Volume per atom and density of elemental crystals, computed values

The volume per atom and density of the 16 elemental crystals in the following table are calculated values, obtained with r2SCAN as implemented in the unnamed plane-wave code.

```
crystal        volume per atom (Å³)  density (g/cm³)
Ta (Fd-3m)                     18.6           16.184
Ta (fcc)                       18.6           16.126
Th (fcc)                       31.9           12.071
Mo (I4/mmm)                    16.0            9.970
Mn (fcc)                       10.5            8.728
Ac (fcc)                       46.2            8.168
Fe (I4/mmm)                    11.4            8.155
In (R-3m)                      26.9            7.093
Sb (I4_1/amd)                  29.1            6.938
Sb (P4/mmm)                    29.4            6.875
Sb (R-3m)                      31.6            6.399
Al (fcc)                       15.9            2.813
Al (P6_3/mmc)                  16.0            2.804
Al (P-62m)                     16.3            2.751
Sr (fcc)                       56.8            2.563
Ca (I4/mmm)                    43.2            1.542
```

Within this set, knowing the density of a crystal says little about its volume per atom. The density of a crystal equals its mean atomic mass divided by its volume per atom. When the mass is given in u and the volume in Å³, the result times 1.6605 is the density in g/cm³.